Calculated ionisation energy and band gap are given for 7 films that contain silicon. The calculations used PBEsol and were run in VASP 6.6.1. The calculations were performed on structures previously relaxed with PBE.

```
crystal       crystal structure              film  ionisation energy (eV)  band gap (eV)
SiGeC(11-20)               P3m1            10.0 Å                    4.65            0.2
Si2Sn(010)                 Imm2  18.6 Å, H-capped                    4.40            0.4
SiC(11-20)                P-6m2             6.2 Å                    5.17            0.7
SiGe(001)                  Pmma  11.2 Å, H-capped                    4.79            1.1
SiO2(110)                C222_1            13.2 Å                    6.56            1.5
MgSiP2(010)              Pna2_1             4.0 Å                    5.93            1.7
SnSiO4(110)              C222_1            15.8 Å                    8.29            2.5
```

Crystals with a larger band gap tend to have a higher ionisation energy as well, though not in every case. The tendency does not hold for Si2Sn(010) compared with SiGeC(11-20). With a larger band gap (0.4 eV, against 0.2 eV for SiGeC(11-20)), Si2Sn(010) has a lower ionisation energy, 4.40 eV against 4.65 eV. Of the crystals listed, SnSiO4(110) has the largest band gap, at 2.5 eV, and SiGeC(11-20) the smallest, at 0.2 eV.